Using PBE in VASP, we calculated the work function and mean nearest-neighbour distance of 11 films that contain tantalum, and the results are listed below.

```
crystal	crystal structure	film	work function (eV)	mean nearest-neighbour distance (Å)
Ta2Nb2PN3(010)	–	12 Å, P at the surface	4.898	2.083
TaWN2(11-20)	P-6m2	7.3 Å	4.525	2.128
Ta2Nb3N5(010)	Amm2	7.4 Å	4.463	2.144
Ta2MoN3(11-20)	–	9 Å, Mo at the surface	4.448	2.150
TaW2CN2(010)	Amm2	17.6 Å	4.595	2.169
TaNbTeC(100)	Imm2	6.4 Å	3.844	2.188
TaNbAsP(010)	Pc	9.6 Å	4.054	2.519
TaSi2(001)	Fddd	8.7 Å	4.333	2.572
TiTaSi2(100)	–	7 Å, Ti at the surface	4.085	2.587
TiTaAlRu(110)	–	9 Å, Al at the surface	4.385	2.678
TaW(100)	Cmmm	8.1 Å	3.970	2.692
```

A larger work function mostly comes with a smaller mean nearest-neighbour distance in this table, though not in every case. Exceptions exist. For TiTaAlRu(110), the work function is 4.385 eV and the mean nearest-neighbour distance 2.678 Å, for TaNbTeC(100) they are 3.844 eV and 2.188 Å, so the work function of TiTaAlRu(110) is larger while its mean nearest-neighbour distance is larger. Of the crystals listed, 5 contain nitrogen. Their mean work function is 4.586 eV, while the others have a mean of 4.112 eV.